Chlorine-doped crystals that contain selenium compared by density of states near the Fermi level and change in volume per atom

VASP calculations at the r2SCAN+D3(BJ) level gave the density of states near the Fermi level and change in volume per atom of the 7 chlorine-doped crystals that contain selenium listed here.

| crystal | crystal structure | defect | DOS within 0.4 eV of the Fermi level (states/eV per atom) | change in volume (%) |
|---|---|---|---|---|
| TaWSeS3 | P3m1 | Cl-doped, cell of 24 atoms | 0.342 | -1.70 |
| TaMoSe4 | P-3m1 | Cl-doped, cell of 36 atoms | 0.299 | -0.58 |
| TaMoSe2S2 | P-6m2 | Cl-doped, cell of 24 atoms | 0.280 | 0.29 |
| ZrPtSe2S2 | P3m1 | Cl-doped, cell of 24 atoms | 0.198 | 0.18 |
| TaWSe4 | P-3m1 | Cl-doped, cell of 36 atoms | 0.322 | -0.64 |
| NbWSe4 | P-6m2 | Cl-doped, cell of 24 atoms | 0.414 | -2.03 |
| NbMoSe2S2 | P-6m2 | Cl-doped, cell of 24 atoms | 0.301 | 0.27 |

The change in volume per atom tends to be smaller where the density of states near the Fermi level is higher. One exception: Cl-doped TaMoSe2S2 has a higher density of states near the Fermi level than Cl-doped ZrPtSe2S2 (0.280 states/eV per atom against 0.198 states/eV per atom), while its change in volume per atom is larger (0.29 % against 0.18 %). The largest change in volume per atom belongs to Cl-doped TaMoSe2S2, the smallest to Cl-doped NbWSe4. The 3 crystals that contain tungsten have a mean change in volume per atom of -1.46 %, the others one of 0.04 %.